## Crystals of two elements and their bulk modulus and width of the top valence band

Each row is one of 6 crystals of two elements. The columns give the bulk modulus and width of the top valence band. These were calculated in the unnamed code with r2SCAN.

```json
[
  {"crystal": "GeO2 (rutile)", "bulk modulus (GPa)": 244, "top valence band width (eV)": 1.93},
  {"crystal": "Ga2O3 (corundum)", "bulk modulus (GPa)": 234, "top valence band width (eV)": 0.46},
  {"crystal": "TeO2 (P4_12_12)", "bulk modulus (GPa)": 40, "top valence band width (eV)": 0.78},
  {"crystal": "BaS3 (P-42_1m)", "bulk modulus (GPa)": 38, "top valence band width (eV)": 0.80},
  {"crystal": "NaBr (rock salt)", "bulk modulus (GPa)": 23, "top valence band width (eV)": 0.85},
  {"crystal": "SiS2 (Ibam)", "bulk modulus (GPa)": 6, "top valence band width (eV)": 0.83}
]
```

In this table, the width of the top valence band does not follow the bulk modulus in any clear way. The width of the top valence band ranges from 0.46 eV for Ga2O3 to 1.93 eV for GeO2.